### Table of elastic constant C44, Poisson's ratio and volume per atom for crystals of four elements

UPET 0.3.1 was used to calculate the elastic constant C44, Poisson's ratio and volume per atom of 8 crystals of four elements with PET-OMat-S, and the results were entered in the table.

| crystal | C44 (GPa) | Poisson's ratio | volume per atom (Å³) |
|---|---|---|---|
| Ta4Co4NiRu (P4/mmm) | 74.0 | 0.3708 | 14.02 |
| Ti2AlW2C3 (P3m1) | 143.2 | 0.2320 | 12.05 |
| Cd4HgTe4Se (R3m) | 12.0 | 0.3281 | 35.14 |
| AlGa2InSb4 (P-4m2) | 32.0 | 0.2585 | 31.64 |
| LaLuAl2O6 (P-3m1) | 115.7 | 0.3170 | 12.53 |
| NiAgAsI (R3m) | 7.4 | 0.3897 | 22.35 |
| Ba2HfTiO6 (P4mm) | 93.5 | 0.2320 | 14.15 |
| HfFe2MoSb2 (R3m) | 78.4 | 0.2847 | 17.81 |

A mean Poisson's ratio of 0.2692 was found for the 3 crystals that contain aluminium, compared with 0.3211 for the remainder. The table showed a tendency for crystals of higher Poisson's ratio to have a lower elastic constant C44. The tendency did not hold for LaLuAl2O6 and AlGa2InSb4. With a higher Poisson's ratio (0.3170 against 0.2585), LaLuAl2O6 nevertheless had the higher elastic constant C44 of the two (115.7 GPa against 32.0 GPa).